## Computed values of maximum atomic spin moment and distance to the site's neighbours in manganese-doped crystals

Each row of the table is one of 6 manganese-doped crystals. The columns hold maximum atomic spin moment and distance to the site's neighbours. These were obtained from calculations with PBE in VASP 6.6.1.

\begin{tabular}{lrrrr}
\hline
crystal & crystal structure & defect & max. spin moment of an atom (μB) & mean distance to neighbours (Å) \\
\hline
Mo & bcc & Mn-doped, cell of 32 atoms & 2.60 & 2.736 \\
CrW2MoN4 & P-3m1 & Mn-doped, cell of 32 atoms & 3.21 & 2.252 \\
FeCo2Ge & Heusler & Mn-doped, cell of 32 atoms & 2.87 & 2.475 \\
NaCoO2 & P6\_3/mmc & Mn-doped, cell of 32 atoms & 2.31 & 1.961 \\
TaCo2 & cubic Laves & Mn-doped, cell of 24 atoms & 1.77 & 2.366 \\
MgZn2O3 & P6\_3mc & Mn-doped, cell of 36 atoms & 4.34 & 2.054 \\
\hline
\end{tabular}

The maximum atomic spin moment is largest for Mn-doped MgZn2O3 (4.34 μB) and smallest for Mn-doped TaCo2 (1.77 μB). In this table, the distance to the site's neighbours and the maximum atomic spin moment show no clear relation. Of the crystals in the table, 3 contain cobalt. Their mean maximum atomic spin moment is 2.32 μB. For the rest the mean is 3.38 μB.